Table of elastic constant C11 and elastic constant C13 for crystals of four elements

Here we report calculated elastic constant C11 and elastic constant C13 for 9 crystals of four elements. All values come from PET-OMat-S calculations run in UPET.

| crystal | structure | C11 (GPa) | C13 (GPa) |
|---|---|---|---|
| ZrHfTi2Re8 | P3m1 | 349.4 | 196.66 |
| NiPd2IrGe2 | P-6m2 | 272.9 | 128.21 |
| ZrNbSiGe | R3m | 185.6 | 112.47 |
| Si3GeSnC3 | P3m1 | 219.7 | 76.75 |
| Sr2MnSnO6 | P4/mmm | 254.5 | 69.67 |
| YNbBe2Si2 | P-3m1 | 290.8 | 60.43 |
| MgAl2GeC | P3m1 | 109.2 | 55.13 |
| AlGa4InAs6 | P3m1 | 104.7 | 26.22 |
| MgHg5Te3Se3 | P3m1 | 55.5 | 23.77 |

Of all the entries, ZrHfTi2Re8 reaches the highest elastic constant C13 (196.66 GPa), while MgHg5Te3Se3 has the lowest elastic constant C13 (23.77 GPa). Crystals with a higher elastic constant C11 tend to have a higher elastic constant C13 as well, though not necessarily without exceptions. One exception is given by YNbBe2Si2 and ZrNbSiGe: the elastic constant C11 is higher for YNbBe2Si2 (290.8 GPa) than for ZrNbSiGe (185.6 GPa), while the elastic constant C13 is lower for YNbBe2Si2 (60.43 GPa) than for ZrNbSiGe (112.47 GPa).